Effective hole mass and mean nearest-neighbour distance calculated for crystals of space group Pmc2_1

The following table gives the effective hole mass and mean nearest-neighbour distance of 11 crystals of space group Pmc2_1, as calculated in VASP with PBE+D3(BJ). Whether all of these crystals can be made is not something these calculations can tell. Some of them are known only on paper.

```
crystal	hole mass (mₑ)	mean nearest-neighbour distance (Å)
BiSbTe3	0.15	2.9596
Al2SbAs	0.25	2.5112
Sb4Se3S3	0.61	2.6224
BiAsS2I2	0.65	2.6569
W2Se3S	0.79	2.4708
W2TeS3	0.83	2.4581
W2TeSe3	0.97	2.5667
WMoTeSe3	1.03	2.5608
Mo2TeSe3	1.08	2.5584
MgZnSnO4	1.94	1.9734
SeO2	2.34	1.7104
```

Of the crystals in the table, SeO2 has the largest effective hole mass, at 2.34 mₑ, and BiSbTe3 has the smallest, at 0.15 mₑ. The effective hole mass and the mean nearest-neighbour distance mostly move in opposite directions. A crystal with a larger effective hole mass usually has a smaller mean nearest-neighbour distance. One exception: W2TeSe3 has a larger effective hole mass than Al2SbAs (0.97 mₑ against 0.25 mₑ), while the mean nearest-neighbour distance of W2TeSe3 is larger (2.5667 Å against 2.5112 Å). The same departure from the tendency is seen for WMoTeSe3 relative to W2Se3S. WMoTeSe3 has a larger effective hole mass, 1.03 mₑ as opposed to 0.79 mₑ. Its mean nearest-neighbour distance is nevertheless larger, at 2.5608 Å compared with 2.4708 Å for W2Se3S.